# Calculated refractive index and band gap for crystals that contain oxygen

The table lists the refractive index and band gap of 11 crystals that contain oxygen, calculated with LDA in the unnamed code. The structures had been relaxed beforehand with PBEsol. The mean atomic mass column is taken from the formulas rather than computed.

| crystal | structure | mean atomic mass (u) | long-wavelength refractive index | band gap (eV) |
|---|---|---|---|---|
| SiO2 | P4_12_12 | 20 | 1.507 | 5.36 |
| ZnCdC2O6 | R-3 | 30 | 1.873 | 3.20 |
| GeO2 | Pbcn | 35 | 2.143 | 1.86 |
| SrTiO3 | Amm2 | 37 | 2.499 | 1.85 |
| SiO2 | Pbcn | 20 | 1.881 | 5.62 |
| CaZnC2O6 | R-3 | 23 | 1.774 | 3.95 |
| Li2TaNbO6 | R3 | 38 | 2.316 | 3.46 |
| TiO2 | Pbcn | 27 | 2.744 | 2.59 |
| Ba3BPO3 | P6_3/mmc | 63 | 2.304 | 1.21 |
| Sr3V2O8 | R-3m | 38 | 1.981 | 3.59 |
| MgZnO2 | R-3m | 30 | 2.040 | 2.25 |

Broadly, a higher refractive index goes with a smaller band gap in this set. Compare Li2TaNbO6 and MgZnO2: Li2TaNbO6 has the higher refractive index, 2.316 against 2.040, yet its band gap of 3.46 eV is larger than the 2.25 eV found for MgZnO2.